A survey of crystals of three elements by calculated elastic constant C44, minimum optical phonon frequency, volume per atom and formation energy

Listed below are 16 crystals of three elements, each with its elastic constant C44, minimum optical phonon frequency, volume per atom and formation energy as calculated with MACE-MPA-0 in MACE.

```
crystal	structure	C44 (GPa)	min. optical phonon at Γ (cm⁻¹)	volume per atom (Å³)	formation energy (eV/atom)
HfTiC2	P4/nmm	171	126	11.555	-0.894
Zr2SiN3	P-3m1	131	125	10.925	-1.066
Co2NiCu	I4/mmm	128	169	11.181	0.103
Al10WMo	P312	77	107	15.142	-0.201
Cu2AgRu	I-4m2	65	132	14.062	0.435
Ti4Ni3Ir	P4/mmm	57	-78	14.058	-0.488
Hf2NiRu	P4/mmm	46	68	16.650	-0.600
Ge3Sn3N8	P-6	39	-83	14.698	0.088
VFe2N3	P3m1	30	68	9.890	-0.371
BeSnSe2	R-3m	26	-100	20.397	-0.267
CaNdMg4	F-43m	23	91	27.952	-0.092
Ni3PtGe4	R3	18	61	13.892	-0.198
MgSnS2	P4/mmm	17	-41	21.853	-0.785
SrPd4O8	R-3m	6	76	15.631	-0.929
GaInS3	R3c	5	48	20.816	-0.489
Cd2AsBr	P3m1	2	40	28.116	-0.389
```

Between Cd2AsBr and HfTiC2 lies the full spread in elastic constant C44, from 2 GPa to 171 GPa. Broadly, the volume per atom and the elastic constant C44 move in opposite directions, with some exceptions. An exception appears with Al10WMo and VFe2N3. Although Al10WMo has the larger volume per atom (15.142 Å³ against 9.890 Å³), its elastic constant C44 of 77 GPa is higher than the 30 GPa of VFe2N3. Another counterexample involves Hf2NiRu and Ni3PtGe4. The volume per atom of Hf2NiRu is larger, at 16.650 Å³ against 13.892 Å³ for Ni3PtGe4, whereas its elastic constant C44, 46 GPa, is higher than that of Ni3PtGe4, 18 GPa. Negative values in the phonon table are the conventional way of listing imaginary frequencies. Where they occur, the structure is not stable in the form given.